# Calculated densities of states near the Fermi level of crystals of space group P-3m1

Here we compare 14 crystals of space group P-3m1 by their densities of states near the Fermi level. The values are not measured but calculated, with PBEsol in Quantum ESPRESSO. The mean atomic mass needs no calculation of this kind, since it follows from the formula alone.

| crystal | DOS within 0.2 eV of the Fermi level (states/eV per atom) | mean atomic mass (u) |
|---|---|---|
| CdFe2SiO6 | 0.43 | 34.8 |
| NbGaC2 | 0.12 | 46.7 |
| SnC2 | 0.18 | 47.6 |
| HfMo3N4 | 0.36 | 65.3 |
| TaNb2C3 | 0.32 | 67.1 |
| HfNb2N3 | 0.42 | 67.7 |
| GaTlAg2O4 | 0.22 | 69.2 |
| MnZnSe2 | 0.29 | 69.6 |
| Hf3CN2 | 0.26 | 95.9 |
| HfTaAlC | 0.31 | 99.6 |
| CuAgSn2 | 0.35 | 102.2 |
| LiAuSn2 | 0.35 | 110.3 |
| Ga3Pt2 | 0.23 | 119.9 |
| Hg3Te2S | 0.49 | 148.2 |

The highest density of states near the Fermi level in the table belongs to Hg3Te2S, at 0.49 states/eV per atom, and the lowest to NbGaC2, at 0.12 states/eV per atom. Ordering the crystals by mean atomic mass does not bring any evident order to their density of states near the Fermi level. The 3 crystals that contain gallium have a mean density of states near the Fermi level of 0.19 states/eV per atom, the others one of 0.34 states/eV per atom.